The table lists formation energy and density for 8 crystals that contain titanium, calculated with WC in SIESTA.

```
crystal             formation energy (eV/atom)  density (g/cm³)
TiFe2BiO6 (R3)                          -1.756             6.65
Y2HfTiO7 (C2/m)                         -3.637             5.10
TiO2 (P3_221)                           -3.079             2.25
Ti2SnO6 (C222)                          -2.444             2.74
NaTi2BiO6 (P4/mmm)                      -2.568             6.06
Ti3Ag (Pm-3n)                           -0.029             6.36
Hf2TiC3 (I4/mmm)                        -0.986            10.50
TiNb3O8 (C222)                          -2.843             5.43
```

Formation energy and density tend to rise together: where formation energy is higher, density is mostly higher. Compare Ti2SnO6 and TiNb3O8: formation energy -2.444 eV/atom against -2.843 eV/atom, density 2.74 g/cm³ against 5.43 g/cm³. Here the higher formation energy comes with a density that is lower. Formation energy: maximum -0.029 eV/atom (Ti3Ag), minimum -3.637 eV/atom (Y2HfTiO7).